# Table of volume per atom and density for crystals of three elements

For 9 crystals of three elements, the volume per atom and density were calculated with PBE, using Quantum ESPRESSO 7.5, and are collected in the table.

```
crystal  structure  volume per atom (Å³)  density (g/cm³)
Al5InP6         Cm                21.685            2.780
TiSnSe4        I-4                31.901            4.186
YAl8Cu4     I4/mmm                15.316            4.662
BaCdF4      P4/mmm                16.974            5.311
TiTaSi4       F222                14.428            6.544
TaAl2Ni      I-4m2                14.803            8.234
MnNi2Sb    Heusler                13.951            8.751
Ni2HgPb      P-6m2                18.458           11.812
AlW4C3    P6_3/mmc                12.238           13.541
```

The volume per atom is largest for TiSnSe4 and smallest for AlW4C3, with values of 31.901 Å³ and 12.238 Å³ respectively. Crystals with a larger volume per atom mostly have a lower density.

An exception is seen for Ni2HgPb and TiTaSi4: Ni2HgPb has the larger volume per atom of the two (18.458 Å³ against 14.428 Å³), yet its density is higher (11.812 g/cm³ against 6.544 g/cm³). That Ni2HgPb is denser than TiTaSi4 despite a larger volume per atom is due to the mass of its atoms. On average they weigh 131 u, compared with 57 u in TiTaSi4, and density is mean atomic mass over volume per atom.